**Computed band gaps of crystals that contain chlorine**

For 8 crystals that contain chlorine, the band gaps given below were computed with FLEUR MaX-R8.1 at the PBE level. The mean atomic mass requires no calculation and is obtained from the chemical formula.

| crystal | structure | band gap (eV) | mean atomic mass (u) |
|---|---|---|---|
| Y4AsClO4 | P2/m | 0.953 | 53.00 |
| LiAg3Cl4 | C2/m | 1.491 | 59.04 |
| Na2Pb2I3Cl3 | P-4m2 | 2.003 | 94.74 |
| NaCl | zinc blende | 4.862 | 29.22 |
| Cs2GaAgCl6 | P-3m1 | 2.360 | 65.61 |
| CsRbMg2Cl6 | P-6m2 | 4.996 | 47.97 |
| Li4ClF3 | Pm-3m | 7.354 | 15.03 |
| Cs2SnI3Cl3 | Fmm2 | 0.842 | 96.84 |

The band gap ranges from 0.842 eV for Cs2SnI3Cl3 to 7.354 eV for Li4ClF3. The band gap generally runs counter to the mean atomic mass, being smaller in crystals whose mean atomic mass is higher. This tendency is not without exceptions. Although Na2Pb2I3Cl3 has the higher mean atomic mass (94.74 u against 53.00 u for Y4AsClO4), its band gap of 2.003 eV is larger than that of Y4AsClO4, 0.953 eV.

These results do not show that every crystal considered can be synthesised. Several of the structures are hypothetical.